The following table holds calculated substitution energy and distance to the site's neighbours for 11 point defects in crystals that contain germanium. The calculations used PBE and were run in GPAW.

| crystal | crystal structure | defect | substitution energy (eV) | mean distance to neighbours (Å) |
|---|---|---|---|---|
| GeBi2Te4 | – | P-doped, sheet, cell of 28 atoms | 1.0 | 2.7289 |
| GeSe | – | Sb-doped, sheet, cell of 32 atoms | 1.8 | 2.6889 |
| Ge3Sn | P3m1 | Al-doped, cell of 36 atoms | 0.3 | 2.5971 |
| ZnGeSeC | R3m | Br-doped, cell of 28 atoms | 0.4 | 2.5971 |
| Si7Ge5 | P3m1 | Al-doped, cell of 36 atoms | 0.5 | 2.4699 |
| Si11Ge | C2 | As-doped, cell of 36 atoms | 0.5 | 2.4508 |
| Si3Ge4Sn | Amm2 | Ga-doped, −2% biaxial strain in the (001) plane, cell of 32 atoms | −0.3 | 2.4386 |
| Si4Ge | R-3m | Ga-doped, cell of 30 atoms | 0.5 | 2.4189 |
| Si3Ge2 | R-3m | P-doped, cell of 30 atoms | 0.4 | 2.4167 |
| AlCuGe2P4 | I-4 | Zn-doped, cell of 32 atoms | 0.9 | 2.3739 |
| SiGe | zinc blende | P-doped, cell of 32 atoms | 0.5 | 2.3666 |

No tendency connects the substitution energy with the distance to the site's neighbours among these crystals. With 2.7289 Å, P-doped GeBi2Te4 has the largest distance to the site's neighbours of all, while the distance to the site's neighbours of P-doped SiGe, 2.3666 Å, is the smallest in the table. Taking the 6 crystals that contain silicon as a group, their mean distance to the site's neighbours is 2.4269 Å, against 2.5972 Å for all others. Each defect is neutral, and its energy is stated for exchange of atoms with the pure elements.